### Maximum atomic spin moment and formation energy of crystals that contain iron

Listed are 17 crystals that contain iron and their maximum atomic spin moment and formation energy. The calculations used PBE and were carried out in VASP. Unlike the other columns, the mean atomic mass needs no calculation. The formula fixes it.

```
crystal,structure,max. spin moment of an atom (μB),formation energy (eV/atom),mean atomic mass (u)
La2Fe9Co3P7,P-6,0.29,-0.65,56
Ta4Fe2C,Fd-3m,1.30,-0.36,121
FeB,I4_1/amd,1.42,-0.38,33
Zr2Fe3Si,P6_3/mmc,1.65,-0.55,63
MgFeO3,R-3,1.70,-1.81,26
Nb3V3ZnFe5,R3m,1.78,-0.08,65
Sc2Fe5CoB2,P4/mbm,1.81,-0.29,45
Lu4Fe3B6,C2/m,2.43,-0.44,72
SrFe4Pb2,I4/mcm,2.47,0.21,104
Fe2CoCu,P2/m,2.54,0.12,59
MnFePd,Cm,2.77,0.08,72
Fe5Co4Ni3Pt2,P4mm,2.82,-0.04,77
FeCoAgPb,F-43m,2.94,0.52,107
Cr2FeSe2S2,C2/m,3.05,-0.50,55
MnFeSb,P4/nmm,3.31,0.05,78
KTaFeBiO6,P4mm,3.67,-1.59,58
Hf2FeCuO6,R3,3.92,-2.34,57
```

Among these crystals, Hf2FeCuO6 has the largest maximum atomic spin moment (3.92 μB) and La2Fe9Co3P7 the smallest maximum atomic spin moment (0.29 μB). The maximum atomic spin moment does not follow the mean atomic mass in any consistent way here. Of the crystals listed, 3 contain oxygen. Their mean maximum atomic spin moment is 3.10 μB, while the remaining crystals average 2.18 μB. With 56 u and 57 u, La2Fe9Co3P7 and Hf2FeCuO6 have almost equal mean atomic masses. Their maximum atomic spin moments, 0.29 μB and 3.92 μB, are clearly apart.